# Densities of states near the Fermi level of crystals that contain tellurium: calculated values

The table lists the densities of states near the Fermi level of 9 crystals that contain tellurium, which I calculated with PBEsol in GPAW. I list the mean atomic mass for reference. It comes from the formula, not from the calculations.

```
crystal,mean atomic mass (u),DOS within 0.2 eV of the Fermi level (states/eV per atom)
PdPtTe4 (C2/m),135,0.45
Cu3SbTe4 (P-43m),103,0.54
TaCrTe4 (Cmmm),124,0.59
BiSbTe4 (P-6m2),140,0.71
MnTe (rock salt),91,0.74
Co3Sn2Te2 (R-3m),96,0.77
ScSbTe2S (Cm),91,0.22
Pt3TeSe5 (P31m),123,0.30
Sb2TeSe (R-3m),113,0.54
```

Across these crystals, the density of states near the Fermi level shows no clear dependence on the mean atomic mass.